### Crystals that contain hafnium: density, formation energy and mean nearest-neighbour distance

The following table collects calculated density, formation energy and mean nearest-neighbour distance for 13 crystals that contain hafnium. We obtain them with PBEsol in VASP.

```
crystal        structure  density (g/cm³)  formation energy (eV/atom)  mean nearest-neighbour distance (Å)
HfTiSiSnO8          Pmmm             6.40                       −2.68                               1.9384
HfNb3O8            I-42m             7.72                       −2.75                               2.0164
HfTiTa2O8           Immm             8.55                       −3.04                               2.0174
HfTiRu3             P4mm            11.63                       −0.16                               2.6241
ZrHfN2            P4/nmm            10.69                       −1.98                               2.2446
Zr2HfCr             Pmmm             8.92                        0.27                               2.9030
Hf3Nb2N5            R-3m            11.97                       −1.67                               2.2185
Zr2Hf2SeS7            Cm             5.14                       −1.55                               2.5404
HfTi4V2N7            R3m             7.22                       −1.72                               2.0960
HfAgSi2           P4/nmm             8.76                       −0.38                               2.6798
HfNb7N8             Cmmm             9.21                       −1.32                               2.1741
ZrHf2Ti3Al2Ni         Pm             7.41                       −0.28                               2.6589
Hf3NbO8             Pmm2             9.80                       −3.33                               2.0484
```

When we move to crystals whose formation energy is higher, the mean nearest-neighbour distance mostly becomes larger too. HfTiSiSnO8 runs against this tendency: its formation energy is higher than that of Hf3NbO8 (−2.68 eV/atom against −3.33 eV/atom), yet its mean nearest-neighbour distance is smaller (1.9384 Å against 2.0484 Å). On average, the formation energy is −2.95 eV/atom for the 4 crystals that contain oxygen and −0.98 eV/atom for the rest.